Listed below are 13 crystals that contain titanium and their density of states near the Fermi level, formation energy, volume per atom and Fermi velocity, each computed in VASP 6.6.1 with LDA.

```json
[
  {"crystal": "TiTaCN (R3m)", "DOS within 0.2 eV of the Fermi level (states/eV per atom)": 0.3, "formation energy (eV/atom)": -1.341, "volume per atom (Å³)": 10.054, "mean Fermi velocity (×10⁵ m/s)": 6.923},
  {"crystal": "TiTaC2 (P4/mmm)", "DOS within 0.2 eV of the Fermi level (states/eV per atom)": 0.3, "formation energy (eV/atom)": -0.853, "volume per atom (Å³)": 10.322, "mean Fermi velocity (×10⁵ m/s)": 6.808},
  {"crystal": "TiRuSi2 (P4/mmm)", "DOS within 0.2 eV of the Fermi level (states/eV per atom)": 0.6, "formation energy (eV/atom)": -0.510, "volume per atom (Å³)": 13.088, "mean Fermi velocity (×10⁵ m/s)": 4.618},
  {"crystal": "TiMo (R-3m)", "DOS within 0.2 eV of the Fermi level (states/eV per atom)": 1.2, "formation energy (eV/atom)": 0.140, "volume per atom (Å³)": 15.284, "mean Fermi velocity (×10⁵ m/s)": 4.390},
  {"crystal": "TiPdSi2 (P4/mmm)", "DOS within 0.2 eV of the Fermi level (states/eV per atom)": 0.5, "formation energy (eV/atom)": -0.609, "volume per atom (Å³)": 13.579, "mean Fermi velocity (×10⁵ m/s)": 4.365},
  {"crystal": "TiMo2 (CdI2 type)", "DOS within 0.2 eV of the Fermi level (states/eV per atom)": 1.0, "formation energy (eV/atom)": -0.150, "volume per atom (Å³)": 15.004, "mean Fermi velocity (×10⁵ m/s)": 4.155},
  {"crystal": "TiAlCu2 (P4mm)", "DOS within 0.2 eV of the Fermi level (states/eV per atom)": 0.6, "formation energy (eV/atom)": -0.210, "volume per atom (Å³)": 13.015, "mean Fermi velocity (×10⁵ m/s)": 3.767},
  {"crystal": "TiAlRu2 (Heusler)", "DOS within 0.2 eV of the Fermi level (states/eV per atom)": 0.9, "formation energy (eV/atom)": -0.752, "volume per atom (Å³)": 13.392, "mean Fermi velocity (×10⁵ m/s)": 3.473},
  {"crystal": "TiAl (CsCl type)", "DOS within 0.2 eV of the Fermi level (states/eV per atom)": 1.2, "formation energy (eV/atom)": -0.281, "volume per atom (Å³)": 15.310, "mean Fermi velocity (×10⁵ m/s)": 2.684},
  {"crystal": "TiNi2B (Heusler)", "DOS within 0.2 eV of the Fermi level (states/eV per atom)": 0.7, "formation energy (eV/atom)": -0.216, "volume per atom (Å³)": 9.991, "mean Fermi velocity (×10⁵ m/s)": 2.574},
  {"crystal": "TiCu2Mo (P4mm)", "DOS within 0.2 eV of the Fermi level (states/eV per atom)": 1.0, "formation energy (eV/atom)": 0.096, "volume per atom (Å³)": 13.291, "mean Fermi velocity (×10⁵ m/s)": 2.269},
  {"crystal": "TiAl2Rh (P3m1)", "DOS within 0.2 eV of the Fermi level (states/eV per atom)": 0.9, "formation energy (eV/atom)": -0.390, "volume per atom (Å³)": 14.843, "mean Fermi velocity (×10⁵ m/s)": 2.134},
  {"crystal": "TiO (NiAs type)", "DOS within 0.2 eV of the Fermi level (states/eV per atom)": 0.2, "formation energy (eV/atom)": -2.929, "volume per atom (Å³)": 9.153, "mean Fermi velocity (×10⁵ m/s)": 2.101}
]
```

Of the crystals listed, TiMo has the highest formation energy, 0.140 eV/atom, and TiO has the lowest formation energy, -2.929 eV/atom. The formation energies roughly follow the densities of states near the Fermi level, with the higher formation energies found mostly among the crystals of higher density of states near the Fermi level. Compare TiAlRu2 and TiAlCu2: the density of states near the Fermi level is higher for TiAlRu2 (0.9 states/eV per atom against 0.6 states/eV per atom), whereas the formation energy of TiAlRu2 is lower (-0.752 eV/atom against -0.210 eV/atom). This does not follow the tendency. Similarly, the results for TiAl and TiMo2 do not fit the tendency. With 1.2 states/eV per atom and 1.0 states/eV per atom, respectively, the density of states near the Fermi level is higher for TiAl, but the formation energy of TiAl, -0.281 eV/atom, is lower than that of TiMo2, -0.150 eV/atom. Separating the 3 crystals that contain molybdenum from the others gives mean formation energies of 0.029 eV/atom and -0.809 eV/atom, respectively.

Measured volumes are usually slightly larger than those from LDA. The calculated densities are therefore slightly high.